## Films that contain selenium and their mean nearest-neighbour distance and ionisation energy

Below are 17 films that contain selenium. We calculated their mean nearest-neighbour distance and ionisation energy with r2SCAN+D3(BJ), using the unnamed code.

```
crystal            crystal structure                     film  mean nearest-neighbour distance (Å)  ionisation energy (eV)
Si5Se2O8(10-10)                    –   7 Å, Se at the surface                                 1.73                     6.4
Ag2SeO4(001)                    Fddd                    6.3 Å                                 1.86                     6.9
Sc4Se2SO3(100)                    C2                    4.4 Å                                 2.17                     5.6
Zr5Se2O8(101)                      –  15 Å, Se at the surface                                 2.18                     6.3
Zn2SeS(11-20)                   P3m1                    7.8 Å                                 2.31                     6.3
Zn2BeTeSe2(11-20)               P3m1                    6.0 Å                                 2.32                     5.9
ZnCdSeS(11-20)                   R3m                   12.0 Å                                 2.40                     5.9
InCuSe2(110)                   I-42d                   10.2 Å                                 2.42                     5.1
Ag2SnSeS2(100)                Cmc2_1                   18.3 Å                                 2.44                     5.5
Ag2HgGeSe4(100)                I-42m                    8.8 Å                                 2.45                     5.8
ZnCd2Se2S(100)                 I-4m2                   10.5 Å                                 2.47                     5.9
Zn4CdTe4Se(100)                 Imm2                    8.6 Å                                 2.54                     5.6
NaAuSe(11-20)               P6_3/mmc                    6.6 Å                                 2.61                     5.3
BaSe2(010)                      C2/c                    7.2 Å                                 2.68                     3.9
SrAgBiSe3(010)                P2_1/m                    8.4 Å                                 2.72                     5.4
Ba2HfSe4(100)                 I4/mmm                   12.8 Å                                 2.77                     4.6
Sr5TeSe4(001)                   I4/m                   12.6 Å                                 3.10                     4.7
```

BaSe2(010) has the lowest ionisation energy of all entries. Ag2SeO4(001) has the highest ionisation energy. Compare the mean nearest-neighbour distance and ionisation energy columns. Mostly, where the mean nearest-neighbour distance is larger, the ionisation energy is lower. Not all crystals follow it. Zn4CdTe4Se(100) has a larger mean nearest-neighbour distance than InCuSe2(110), 2.54 Å versus 2.42 Å. Its ionisation energy, however, is higher: 5.6 eV versus 5.1 eV. Group the crystals by whether they contain oxygen. The 4 that do have a mean ionisation energy of 6.3 eV. Those that do not have a mean of 5.4 eV.